## Crystals of space group P-6 that contain germanium: lattice parameter c and formation energy

This table covers lattice parameter c and formation energy for 11 crystals of space group P-6 that contain germanium. The numbers come from calculations. They were run in Quantum ESPRESSO with PBEsol.

| crystal | c (Å) | formation energy (eV/atom) |
|---|---|---|
| Ni6SiGe2 | 2.777 | -0.4276 |
| TaPt6SiGe | 3.322 | -0.4476 |
| Hf3Rh3SiGe2 | 3.908 | -0.9785 |
| Pt6Si2Ge | 3.539 | -0.5779 |
| Ge3Sn3N8 | 3.244 | 0.0481 |
| Ni3Pd3Si2Ge | 3.465 | -0.6275 |
| Pd6SiGe2 | 3.453 | -0.6355 |
| Pd6Si2Ge | 3.450 | -0.7121 |
| Ti3Ni3Si2Ge | 3.641 | -0.8211 |
| Ti3Co3SiGe2 | 3.727 | -0.7153 |
| TaIr6SiGe | 2.782 | -0.2444 |

- The top value of the formation energy belongs to Ge3Sn3N8: 0.0481 eV/atom. The bottom value belongs to Hf3Rh3SiGe2: -0.9785 eV/atom.
- A higher formation energy mostly goes with a smaller lattice parameter c. The link is not strict.
- An exception is Pt6Si2Ge compared with Pd6Si2Ge. Its formation energy is higher: -0.5779 eV/atom versus -0.7121 eV/atom. Its lattice parameter c is larger: 3.539 Å versus 3.450 Å.
- Ge3Sn3N8 and Ni6SiGe2 likewise go against the tendency. The formation energy of Ge3Sn3N8 is 0.0481 eV/atom, and that of Ni6SiGe2 is -0.4276 eV/atom. The higher formation energy belongs to Ge3Sn3N8. Even so, Ge3Sn3N8 has the larger lattice parameter c. Its value is 3.244 Å, compared with 2.777 Å for Ni6SiGe2.